We calculated the elastic constant C11, elastic constant C12 and Debye temperature of 16 crystals that contain strontium with SevenNet-0 in SevenNet and list the results below. Unlike the other columns, the mean atomic mass comes from the formula, not from the calculations.

| crystal | structure | mean atomic mass (u) | C11 (GPa) | C12 (GPa) | elastic Debye temperature (K) |
|---|---|---|---|---|---|
| Sr3MgO4 | P4/mmm | 43.90 | 152.4 | 51 | 448.1 |
| Sr2ScBiO6 | P4/mmm | 52.52 | 245.4 | 55 | 403.8 |
| SrPb2F6 | P-3m1 | 68.45 | 95.6 | 43 | 257.7 |
| SrCaCr2O4 | I4/mmm | 36.96 | 250.7 | 82 | 464.3 |
| SrHf2PbO6 | P4/mmm | 74.78 | 323.8 | 89 | 433.2 |
| Sr2ZrTaO6 | P4/mmm | 54.34 | 317.4 | 80 | 460.5 |
| SrCl2 | fluorite | 52.84 | 70.8 | 20 | 244.4 |
| Sr2ScTaO6 | P4/mmm | 49.71 | 312.4 | 78 | 511.5 |
| SrSn2PbO6 | P4/mmm | 62.82 | 270.3 | 82 | 447.0 |
| Cs2Sr2BrCl5 | I4/mmm | 69.82 | 34.2 | 21 | 175.6 |
| SrSnO3 | cubic perovskite | 50.87 | 258.7 | 76 | 495.9 |
| Sr2ZrSnO6 | P4mm | 48.12 | 282.5 | 76 | 434.3 |
| Sr4Bi2O | I4/mmm | 112.06 | 53.5 | 24 | 159.2 |
| Sr2NbSnO6 | P4/mmm | 48.29 | 275.4 | 65 | 480.8 |
| SrMnTeO6 | P312 | 40.68 | 176.2 | 79 | 391.2 |
| Sr3InO | Pm-3m | 78.74 | 71.7 | 36 | 244.2 |

Ordered by elastic constant C11, the crystals fall roughly into the same order of elastic constant C12. One departure from this trend concerns Sr2ZrSnO6 and SrCaCr2O4. Although the elastic constant C11 of Sr2ZrSnO6 is higher (282.5 GPa versus 250.7 GPa), its elastic constant C12 is lower (76 GPa versus 82 GPa). At the top of the elastic constant C12 scale stands SrHf2PbO6 with 89 GPa, at the bottom SrCl2 with 20 GPa. A mean elastic constant C12 of 67 GPa is found for the 13 crystals that contain oxygen, compared with 28 GPa for all others.